### Calculated band gaps for crystals of space group Amm2

Using VASP 6.6.1 at the r2SCAN level, we computed the band gaps of 14 crystals of space group Amm2. The table collects these results. We did not relax the structures again, since they had already been relaxed with LDA. Unlike the other values, the mean atomic mass needs no calculation beyond the formula.

```
crystal,band gap (eV),mean atomic mass (u)
LiYS2O8,5.687,24.00
NaLaZr2O6,3.997,44.03
BaSrZr2O6,3.886,50.34
Sr2LaNbO6,2.517,50.30
La2I3Cl3,2.217,95.61
Sr2ScNbO6,1.766,40.91
Ba2TiPbO6,1.148,62.57
Ga3InAs2P2,1.112,66.97
Ga5In3As8,0.621,80.78
In4As3P,0.529,89.38
Ba2GeSn5,0.000,117.60
HfTiGe2,0.000,92.90
In3Ag2Au,0.000,126.19
Ba2Ge5Sn,0.000,94.56
```

In most cases, the crystal with the higher mean atomic mass has the smaller band gap. La2I3Cl3 and Ga5In3As8 go against this. The mean atomic mass is higher for La2I3Cl3 (95.61 u) than for Ga5In3As8 (80.78 u), whereas the band gap of La2I3Cl3, 2.217 eV, is larger than that of Ga5In3As8, 0.621 eV. The 6 crystals that contain oxygen have a mean band gap of 3.167 eV, the others one of 0.560 eV.